### Longitudinal speed of sound, formation energy and maximum zone-centre phonon frequency without LO shift for a set of crystals of space group P3m1

The table below lists the longitudinal speed of sound, formation energy and maximum zone-centre phonon frequency without LO shift of 11 crystals of space group P3m1, calculated with PBEsol in the unnamed plane-wave code.

```
crystal,longitudinal speed of sound (km/s),formation energy (eV/atom),"max. phonon at Γ, no LO shift (cm⁻¹)"
Mg2ZnCdO4,5.8,-1.9214,604.96
TiMo3CN3,9.1,-0.7786,696.96
NbMo3CN3,8.9,-0.6808,688.44
Si4GeC5,10.9,-0.1344,912.66
TaSi3C4,8.0,-0.0668,835.50
GaIn5Sb6,3.5,-0.0546,198.27
NbSi3C4,9.1,-0.0487,835.14
MoSi3C4,9.8,0.0112,831.18
SiGe2Sn3,4.4,0.0676,331.46
SiGe2Pb3,3.2,0.3435,284.79
Si2Ge3C,6.2,0.3950,639.18
```

Among these crystals, the longitudinal speed of sound is highest for Si4GeC5 (10.9 km/s) and lowest for SiGe2Pb3 (3.2 km/s). In most cases, a higher maximum zone-centre phonon frequency without LO shift is accompanied by a higher longitudinal speed of sound. The tendency does not hold for TaSi3C4 and TiMo3CN3. The maximum zone-centre phonon frequency without LO shift is 835.50 cm⁻¹ for TaSi3C4 and 696.96 cm⁻¹ for TiMo3CN3, but the longitudinal speed of sound of TaSi3C4, 8.0 km/s, is lower than the 9.1 km/s of TiMo3CN3. Averaged over the 7 crystals that contain carbon, the longitudinal speed of sound is 8.9 km/s. For the others, the mean is 4.2 km/s.